For 16 films that contain palladium, density of states near the Fermi level and mean nearest-neighbour distance were calculated with PBEsol using the unnamed plane-wave code. The results are given below.

\begin{tabular}{lrrrr}
\hline
crystal & crystal structure & film & DOS within 0.2 eV of the Fermi level (states/eV per atom) & mean nearest-neighbour distance (Å) \\
\hline
PdSe2(010) & Pa-3 & 6.4 Å & 0.2 & 2.4632 \\
Ni4PdSi5(001) & – & 14 Å, Pd at the surface & 0.3 & 2.2743 \\
NiPdSi4(11-20) & R-3m & 3.9 Å & 0.4 & 2.3525 \\
AuPd2P(010) & – & 7 Å, Au at the surface & 0.4 & 2.3174 \\
Ga2Pd4PbSb(100) & – & 7 Å, Pb at the surface & 0.5 & 2.5333 \\
Ni2PdPtSi4(010) & – & 12 Å, Pd at the surface & 0.5 & 2.3192 \\
NiPdSiGe(010) & P2\_1/m & 6.9 Å & 0.5 & 2.2935 \\
PdTe2(11-20) & CdI2 type & 10.1 Å & 0.5 & 2.6228 \\
NiPd2IrGe2(100) & P4/nmm & 3.7 Å & 0.7 & 2.4316 \\
Hf2Pd(100) & I4/mmm & 6.5 Å & 0.7 & 2.7195 \\
CuPd(10-10) & – & 9 Å, Cu at the surface & 0.8 & 2.5206 \\
MgTi3Pd2(101) & – & 12 Å, Mg at the surface & 0.9 & 2.6756 \\
Hf10Ag2Pd3(100) & – & 8 Å, Ag at the surface & 1.0 & 2.8323 \\
ThPd(001) & Pnma & 5.8 Å & 1.4 & 2.8095 \\
Au3Pd5Pt2(110) & – & 10 Å, Pt at the surface & 1.5 & 2.7482 \\
Ni5Cu2Pd3(110) & – & 9 Å, Cu at the surface & 1.6 & 2.4911 \\
\hline
\end{tabular}

Mean nearest-neighbour distance ranges from 2.2743 Å for Ni4PdSi5(001) to 2.8323 Å for Hf10Ag2Pd3(100). The data show a tendency for a higher density of states near the Fermi level to go with a larger mean nearest-neighbour distance. The tendency does not hold for NiPdSiGe(010) compared with PdSe2(010). Although the density of states near the Fermi level of NiPdSiGe(010) is higher (0.5 states/eV per atom against 0.2 states/eV per atom), its mean nearest-neighbour distance, 2.2935 Å, is smaller than the 2.4632 Å of PdSe2(010).